This table contains the ionisation energy, surface energy, minimum direct gap and electron affinity of 7 films that contain oxygen. All values were obtained from calculations with PBEsol in VASP.

| crystal | crystal structure | film | ionisation energy (eV) | surface energy (J/m²) | minimum direct gap (eV) | electron affinity (eV) |
|---|---|---|---|---|---|---|
| Lu2Si2O7(110) | C2/m | 15.9 Å | 6.650 | 1.076 | 4.063 | 2.59 |
| LaTaO4(110) | Cmc2_1 | 7.6 Å | 5.813 | 0.980 | 3.897 | 1.92 |
| HfPbO3(001) | Pnma | 5.8 Å | 5.471 | 0.786 | 3.567 | 1.91 |
| TeO2(010) | P2_12_12_1 | 9.9 Å | 5.612 | 0.377 | 2.860 | 2.75 |
| La2CdSnO6(001) | P2_1/c | 6.0 Å | 5.559 | 0.916 | 2.159 | 3.40 |
| CdO(110) | zinc blende | 3.6 Å | 5.838 | 0.726 | 1.029 | 4.81 |
| Sb2PClO(100) | P4/nmm | 3.9 Å | 4.955 | 0.221 | 0.739 | 4.22 |

Of the crystals in the table, Lu2Si2O7(110) has the highest surface energy (1.076 J/m²) and Sb2PClO(100) the lowest (0.221 J/m²). As a general tendency, rather than a rule, the crystals with a larger minimum direct gap are also those with a higher surface energy. HfPbO3(001) departs from this tendency: its minimum direct gap is larger than that of La2CdSnO6(001) (3.567 eV against 2.159 eV), yet its surface energy is lower (0.786 J/m² against 0.916 J/m²).